# Crystals that contain tellurium: mean nearest-neighbour distance and density

I ran PBEsol calculations in VASP on 11 crystals that contain tellurium, and the table below collects their mean nearest-neighbour distance and density.

| crystal | mean nearest-neighbour distance (Å) | density (g/cm³) |
|---|---|---|
| Y2TeO6 (R-3) | 1.982 | 4.3 |
| Cs2TeI3Br3 (R3m) | 3.065 | 4.7 |
| CsRbTeSe4 (Cm) | 2.782 | 4.8 |
| Mg3Zn3Cd2Te8 (Cmm2) | 2.706 | 5.0 |
| ZnCd7Te4Se2S2 (Pm) | 2.610 | 5.6 |
| ZnCd2HgTe4 (Cm) | 2.722 | 6.4 |
| GaSb3Te5Se (Imm2) | 3.001 | 6.7 |
| ZrTe2 (CdI2 type) | 2.881 | 6.7 |
| ScCoTe (P4_2/mmc) | 2.645 | 6.8 |
| HgCdTe2 (Pmc2_1) | 2.814 | 6.8 |
| ZnCd2TeSe2 (Immm) | 2.758 | 7.1 |

For mean nearest-neighbour distance, the range runs from 1.982 Å for Y2TeO6 up to 3.065 Å for Cs2TeI3Br3. I find no clear link between the density and the mean nearest-neighbour distance for these crystals.